For 10 crystals of four elements, the band gaps were determined by calculation. The method was PBE+D3 and the code was GPAW 26.7.0. The crystal structures had previously been relaxed with PBEsol. The mean atomic mass is not a calculated quantity but follows directly from the chemical formula. With PBE+D3, computed band gaps usually fall below those obtained experimentally. Calculations of this kind do not establish whether all of these crystals can be synthesised, and some exist only on paper.

| crystal | structure | mean atomic mass (u) | band gap (eV) |
|---|---|---|---|
| Tl4TeSeC2 | R3m | 131.0 | 0.0 |
| Cd2SnTeSe2 | P-3m1 | 104.8 | 0.0 |
| CsCuSnN2 | P-4m2 | 68.6 | 0.0 |
| BiSbTe2Se | Cm | 133.0 | 0.2 |
| AlGa3InAs5 | Imm2 | 72.6 | 0.5 |
| Al2In4As3P3 | Cm | 69.2 | 0.8 |
| Al5Sb2As2P | Cm | 55.9 | 0.9 |
| NaLiZn3Te4 | P-43m | 81.8 | 1.4 |
| LiAgCO3 | P2_1 | 29.1 | 1.9 |
| Ga2SiGeO7 | Cm | 32.0 | 2.8 |

The band gap and the mean atomic mass broadly move in opposite directions: where the former is larger, the latter is usually lower. NaLiZn3Te4 and CsCuSnN2 run counter to this tendency. The band gap of NaLiZn3Te4 (1.4 eV) exceeds that of CsCuSnN2 (0.0 eV), whereas the mean atomic mass of NaLiZn3Te4 (81.8 u) is higher than that of CsCuSnN2 (68.6 u).

Likewise, BiSbTe2Se exceeds Cd2SnTeSe2 in band gap, with a larger value of 0.2 eV against 0.0 eV, whilst its mean atomic mass of 133.0 u is higher than the 104.8 u obtained for Cd2SnTeSe2. Averaged over the 3 crystals that contain selenium, the band gap is 0.1 eV. For the other crystals the mean is 1.2 eV.